Listed here are the formation energy, degree of spin polarisation near the Fermi level, density of states near the Fermi level and maximum atomic spin moment of 7 crystals of space group P-3m1, each value calculated with PBEsol in the unnamed plane-wave code.

| crystal | formation energy (eV/atom) | degree of spin polarisation (%) | DOS within 0.2 eV of the Fermi level (states/eV per atom) | max. spin moment of an atom (μB) |
|---|---|---|---|---|
| LaYFe2O6 | −2.35 | 12.6 | 0.5 | 2.998 |
| Co3IrRu2 | 0.14 | 32.5 | 1.1 | 1.743 |
| MnAg2N2 | 0.28 | 35.5 | 0.4 | 2.204 |
| Fe2N3 | 0.08 | 39.3 | 0.4 | 2.000 |
| Co3Ni2Ir | 0.08 | 45.8 | 1.3 | 1.751 |
| AlCo2 | −0.33 | 51.2 | 1.1 | 1.699 |
| K2RhF6 | −2.22 | 97.7 | 0.8 | 0.527 |

In this table the largest maximum atomic spin moment belongs to LaYFe2O6, with 2.998 μB, and the smallest maximum atomic spin moment to K2RhF6, with 0.527 μB. In most pairs of crystals, the one with the higher degree of spin polarisation near the Fermi level has the smaller maximum atomic spin moment. The tendency does not hold for Fe2N3 and Co3IrRu2. The degree of spin polarisation near the Fermi level of Fe2N3 is higher (39.3 % against 32.5 %), but its maximum atomic spin moment (2.000 μB) is larger than that of Co3IrRu2 (1.743 μB).